This table gives the net spin moments per atom of 8 crystals that contain oxygen, as obtained from RPBE calculations carried out in SIESTA. The crystal structures used here had been relaxed beforehand with PBE. No calculation is needed for the mean atomic mass, which follows from the formula.

| crystal | structure | net moment per atom (μB) | mean atomic mass (u) |
|---|---|---|---|
| Li2MgMn3O8 | R-3m | 0.643 | 23.6 |
| Cr3MoO8 | Pm | 0.612 | 31.7 |
| MgZn4CoO6 | P3m1 | 0.251 | 36.7 |
| Sc2CrFeO6 | R3 | 0.200 | 29.4 |
| HfRuPb2O6 | P4mm | 0.173 | 79.0 |
| TiInO3 | R3c | 0.147 | 42.1 |
| LaYCr2O6 | R3 | 0.000 | 42.8 |
| BaMnO3 | cubic perovskite | 0.000 | 48.1 |

Looking down the table, one sees that the net spin moment per atom mostly runs opposite to the mean atomic mass: crystals with a higher mean atomic mass usually have a smaller net spin moment per atom. HfRuPb2O6 is an exception to this trend: its mean atomic mass is higher than that of LaYCr2O6 (79.0 u against 42.8 u), yet its net spin moment per atom is larger (0.173 μB against 0.000 μB).